Calculations with PBEsol in Quantum ESPRESSO supply the band gap and mean nearest-neighbour distance of the 7 crystals that contain yttrium gathered in the following table.

```json
[
  {"crystal": "K2YAgBr6", "structure": "Fm-3m", "band gap (eV)": 2.998, "mean nearest-neighbour distance (Å)": 2.9768},
  {"crystal": "Y2Sc5GaN8", "structure": "C222", "band gap (eV)": 0.247, "mean nearest-neighbour distance (Å)": 2.2373},
  {"crystal": "Y2ScInN4", "structure": "P4mm", "band gap (eV)": 0.340, "mean nearest-neighbour distance (Å)": 2.2729},
  {"crystal": "YZr", "structure": "WC type", "band gap (eV)": 0.000, "mean nearest-neighbour distance (Å)": 3.2948},
  {"crystal": "YScO3", "structure": "P2_1/m", "band gap (eV)": 4.166, "mean nearest-neighbour distance (Å)": 2.0818},
  {"crystal": "YRh", "structure": "CsCl type", "band gap (eV)": 0.000, "mean nearest-neighbour distance (Å)": 2.9310},
  {"crystal": "YInAg2", "structure": "Heusler", "band gap (eV)": 0.000, "mean nearest-neighbour distance (Å)": 2.9777}
]
```

For K2YAgBr6 and YInAg2, the mean nearest-neighbour distance is close (2.9768 Å and 2.9777 Å), whereas the band gap is not (2.998 eV and 0.000 eV). Crystals with a larger mean nearest-neighbour distance mostly have a smaller band gap. One exception is K2YAgBr6: its mean nearest-neighbour distance is larger than that of Y2Sc5GaN8 (2.9768 Å against 2.2373 Å), yet its band gap, 2.998 eV, is larger than that of Y2Sc5GaN8, 0.247 eV.